Calculated band gap, mean nearest-neighbour distance and maximum zone-centre phonon frequency without LO shift for crystals that contain oxygen

Below are the band gap, mean nearest-neighbour distance and maximum zone-centre phonon frequency without LO shift of 11 crystals that contain oxygen, all calculated with PBEsol using the unnamed plane-wave code.

| crystal | band gap (eV) | mean nearest-neighbour distance (Å) | max. phonon at Γ, no LO shift (cm⁻¹) |
|---|---|---|---|
| Zn3GeO4 (P4/mmm) | 0.0 | 2.10 | 468.2 |
| Cs2InCuO2 (C2/m) | 0.0 | 2.27 | 554.4 |
| NaTiO2 (R-3m) | 0.0 | 2.12 | 595.5 |
| CaNiO2 (Cmcm) | 0.2 | 1.99 | 608.9 |
| VSiO2 (R-3m) | 0.0 | 1.85 | 649.4 |
| HfSnO4 (P4/mmm) | 0.8 | 2.19 | 655.7 |
| SrZrO3 (Imma) | 3.6 | 2.17 | 786.7 |
| Ta2NbVO10 (Pmm2) | 0.9 | 1.87 | 894.0 |
| WPb2O5 (C2/m) | 2.9 | 1.98 | 929.0 |
| HfMoO5 (C2/m) | 1.9 | 1.87 | 949.9 |
| TiO2 (P6_222) | 3.4 | 1.81 | 974.7 |

The maximum zone-centre phonon frequency without LO shift and the band gap tend to move together in this set: crystals with a higher maximum zone-centre phonon frequency without LO shift usually have a larger band gap. HfMoO5 does not follow this: its maximum zone-centre phonon frequency without LO shift is higher than that of SrZrO3 (949.9 cm⁻¹ against 786.7 cm⁻¹), yet its band gap is smaller (1.9 eV against 3.6 eV).